## Calculated densities of states near the Fermi level of crystals of four elements

Calculations with revPBE in SIESTA provided the densities of states near the Fermi level of 19 crystals of four elements, which are presented in the following table. Structural relaxation was carried out beforehand with a different method, r2SCAN. The mean atomic mass requires no calculation of the kind reported here, since it is fixed by the chemical formula.

```
crystal              DOS within 0.2 eV of the Fermi level (states/eV per atom)  mean atomic mass (u)
La2MgInAg4 (P4/mmm)                                                      0.716                 106.1
Ti4VCN4 (Immm)                                                           0.472                  31.0
Ti2V2Si3Ge (Pm)                                                          0.694                  44.3
TaNbCN (P4/mmm)                                                          0.401                  75.0
Sr2LaHfO6 (Fm-3m)                                                        0.734                  58.9
La2MgTlAg4 (P4/mmm)                                                      0.722                 117.2
ZrHf2TiSi4 (Pm)                                                          0.261                  76.1
ZrTiNb2N4 (I-4m2)                                                        0.458                  47.6
La2MgCdAg4 (P4/mmm)                                                      0.949                 105.8
LiLa2MgAg4 (P4/mmm)                                                      0.770                  92.6
ZrHf2TiN4 (I-4m2)                                                        0.351                  69.0
Sr2LaTiO6 (Fm-3m)                                                        0.766                  45.8
NbPb2BiO6 (P4/mmm)                                                       0.183                  81.2
ZrTi3Si2Ge2 (Pm)                                                         0.386                  54.5
TaNb3As2P2 (Cm)                                                          0.170                  83.9
ZrTiW2N4 (I-4m2)                                                         0.539                  70.3
InCuAu2Sn (P3m1)                                                         0.315                 138.2
Sr2LaZrO6 (Fm-3m)                                                        0.722                  50.1
TaInAg2O5 (P4mm)                                                         0.035                  65.7
```

The data do not indicate a systematic dependence of the mean atomic mass on the density of states near the Fermi level. In the sequence Sr2LaTiO6 0.766 states/eV per atom, Sr2LaZrO6 0.722 states/eV per atom, Sr2LaHfO6 0.734 states/eV per atom, only one element changes, descending one group of the periodic table, and the density of states near the Fermi level rises at some steps and falls at others.